Films with (110) faces: electron affinity, ionisation energy and band gap

The electron affinity, ionisation energy and band gap in this table come from rSCAN calculations in VASP 6.6.1 and cover 10 films with (110) faces. All structures come from an earlier relaxation with r2SCAN.

| crystal | crystal structure | film | electron affinity (eV) | ionisation energy (eV) | band gap (eV) |
|---|---|---|---|---|---|
| Al4CO4(110) | Cmc2_1 | 9.6 Å | 3.932 | 4.2 | 0.282 |
| LaSO(110) | Cmce | 13.4 Å | 1.702 | 3.8 | 2.066 |
| KCl(110) | rock salt | 8.8 Å | 1.064 | 6.1 | 5.083 |
| Mg2Ge(110) | antifluorite | 9.0 Å | 3.477 | 4.0 | 0.537 |
| BeSe(110) | zinc blende | 14.6 Å | 3.408 | 6.3 | 2.855 |
| TiO2(110) | P4_2/mnm | 16.2 Å | 5.681 | 7.7 | 1.997 |
| MgSe(110) | zinc blende | 8.4 Å | 3.222 | 6.6 | 3.345 |
| Rb2NaCoF6(110) | Fm-3m | 6.1 Å | 5.353 | 6.3 | 0.974 |
| Si(110) | Ia-3 | 4.7 Å, H-capped | 2.906 | 5.3 | 2.369 |
| GaSb(110) | zinc blende | 13.0 Å | 4.109 | 4.7 | 0.622 |

I see a general tendency for a larger band gap to go with a smaller electron affinity. One exception is TiO2(110): its band gap is larger than that of Al4CO4(110) (1.997 eV against 0.282 eV), yet its electron affinity is larger (5.681 eV against 3.932 eV).